Here we look at 15 oxygen vacancies. For each of them the table gives the maximum shift of a host atom, defect formation energy and outward shift of the neighbours, calculated with SevenNet-0+D3(BJ) in SevenNet 0.13.0.

<table>
<tr><th>crystal</th><th>crystal structure</th><th>defect</th><th>max. shift of a host atom (Å)</th><th>defect formation energy (eV)</th><th>mean outward shift of neighbours (Å)</th></tr>
<tr><td>AgNO2</td><td>Imm2</td><td>O vacancy, cell of 31 atoms</td><td>0.9</td><td>2.378</td><td>-0.639</td></tr>
<tr><td>NbPO5</td><td>P4/nmm</td><td>O vacancy (next to 1 P), cell of 27 atoms</td><td>0.4</td><td>4.968</td><td>-0.382</td></tr>
<tr><td>Lu2Si2O7</td><td>P4_12_12</td><td>O vacancy (site 2 of 4), cell of 43 atoms</td><td>0.4</td><td>6.863</td><td>-0.328</td></tr>
<tr><td>Si2GeSnO8</td><td>Cmmm</td><td>O vacancy (next to 1 O, 2 Si and 1 Sn), cell of 23 atoms</td><td>0.9</td><td>3.867</td><td>-0.224</td></tr>
<tr><td>YAuO2</td><td>P6_3/mmc</td><td>O vacancy, cell of 31 atoms</td><td>0.9</td><td>3.980</td><td>-0.214</td></tr>
<tr><td>AlGa2InO6</td><td>R3</td><td>O vacancy (site 1 of 2), cell of 39 atoms</td><td>0.6</td><td>4.390</td><td>-0.067</td></tr>
<tr><td>BaSn2PbO6</td><td>Amm2</td><td>O vacancy (2-fold site), cell of 29 atoms</td><td>0.4</td><td>4.073</td><td>-0.061</td></tr>
<tr><td>Mg4ZnO5</td><td>R-3m</td><td>O vacancy (site 2 of 3), cell of 39 atoms</td><td>0.0</td><td>7.782</td><td>0.012</td></tr>
<tr><td>HfO2</td><td>Pca2_1</td><td>O vacancy (3-fold site), cell of 23 atoms</td><td>0.1</td><td>7.410</td><td>0.021</td></tr>
<tr><td>Zr3HfO8</td><td>I-42m</td><td>O vacancy (next to 1 Hf and 1 Zr), cell of 23 atoms</td><td>0.3</td><td>6.259</td><td>0.050</td></tr>
<tr><td>Ba2AlSbO6</td><td>P4/mmm</td><td>O vacancy (next to 1 Al and 1 Sb), cell of 29 atoms</td><td>0.3</td><td>3.213</td><td>0.087</td></tr>
<tr><td>Rb2Hf2O5</td><td>P4/mmm</td><td>O vacancy (4-fold site), cell of 35 atoms</td><td>0.2</td><td>5.546</td><td>0.114</td></tr>
<tr><td>Zr3TiO8</td><td>Immm</td><td>O vacancy (site 2 of 3), cell of 35 atoms</td><td>0.2</td><td>5.627</td><td>0.142</td></tr>
<tr><td>Li8CeO6</td><td>R-3</td><td>O vacancy, cell of 29 atoms</td><td>0.6</td><td>6.196</td><td>0.235</td></tr>
<tr><td>PbTiO3</td><td>P4mm</td><td>O vacancy (next to 1 Ti), cell of 29 atoms</td><td>0.5</td><td>4.806</td><td>0.452</td></tr>
</table>

Among the crystals in the table, the O vacancy in Mg4ZnO5 has the highest defect formation energy (7.782 eV), and the O vacancy in AgNO2 has the lowest defect formation energy (2.378 eV). If we compare the defect formation energy with the maximum shift of a host atom, we see a general tendency for a higher defect formation energy to come with a smaller maximum shift of a host atom. We should not read too much into this tendency. For the O vacancy in Li8CeO6 the defect formation energy is 6.196 eV and for the O vacancy in Ba2AlSbO6 it is 3.213 eV, so the O vacancy in Li8CeO6 has the higher defect formation energy. Its maximum shift of a host atom, however, is larger, at 0.6 Å against 0.3 Å.

The defect energies are for neutral defects, with atoms taken from or returned to the pure elements.